We calculated the band gap, density and formation energy of 14 crystals of space group P6_3/mmc with r2SCAN in the unnamed plane-wave code, and the results are listed below.

| crystal | band gap (eV) | density (g/cm³) | formation energy (eV/atom) |
|---|---|---|---|
| CaF2 | 6.9 | 3.6 | -4.0542 |
| Li2CO3 | 4.7 | 2.2 | -1.8842 |
| Na2CO3 | 4.0 | 2.4 | -1.8684 |
| YN | 1.1 | 5.0 | -1.8733 |
| LaN | 0.6 | 5.9 | -1.4849 |
| ScIn3C3 | 0.6 | 6.5 | 0.3887 |
| ScAl3C3 | 0.3 | 3.3 | -0.5473 |
| TaRu3 | 0.0 | 13.8 | -0.1917 |
| ScTl3C3 | 0.0 | 9.7 | 0.9693 |
| Ni3Sn | 0.0 | 9.8 | -0.1269 |
| TaIr3 | 0.0 | 21.2 | -0.7300 |
| TaPd3 | 0.0 | 13.6 | -0.4474 |
| Mn3Pt | 0.0 | 12.8 | 0.1519 |
| NiSi | 0.0 | 4.8 | 0.0336 |

If you sort the crystals by band gap, the formation energy generally falls as you go, if not at every single step. Not every crystal fits, though. ScIn3C3 has a larger band gap than TaIr3 (0.6 eV against 0.0 eV), yet a higher formation energy (0.3887 eV/atom against -0.7300 eV/atom).